This table contains 12 films that contain tungsten together with their mean nearest-neighbour distance and surface energy. None of the values were taken from elsewhere, since I calculated all of them with EAM in LAMMPS 22 Jul 2025.

```
crystal,crystal structure,film,mean nearest-neighbour distance (Å),surface energy (J/m²)
W3Mo2(100),C2/m,6.5 Å,2.6703,3.01
W6Mo(11-20),R-3,11.9 Å,2.6990,3.00
TaW2Mo2(100),C2/m,6.5 Å,2.6876,2.92
W2Mo(001),Fmmm,20.0 Å,2.7285,2.68
WMo2(10-10),CdI2 type,7.7 Å,2.6710,2.56
WMo5(100),C2/m,7.7 Å,2.6650,2.55
TiW7(010),Cmmm,4.5 Å,2.7147,2.39
Ta2W3(010),Fmmm,9.1 Å,2.7498,2.30
TiW(100),P2_1/m,8.2 Å,2.7211,2.29
TaW(010),Cmm2,6.9 Å,2.7582,2.25
WMo4(010),Fmmm,6.6 Å,2.7098,2.24
TiTaW2(010),Cmm2,6.9 Å,2.7597,2.08
```

There is a rough trend in the table. The crystals with a larger mean nearest-neighbour distance usually have a lower surface energy. An example that breaks the pattern is W6Mo(11-20) compared with WMo5(100). Its mean nearest-neighbour distance (2.6990 Å) is larger than that of WMo5(100) (2.6650 Å), and still its surface energy (3.00 J/m²) is higher than the 2.55 J/m² of WMo5(100). I found the largest mean nearest-neighbour distance for TiTaW2(010), at 2.7597 Å, while the smallest belongs to WMo5(100), at 2.6650 Å.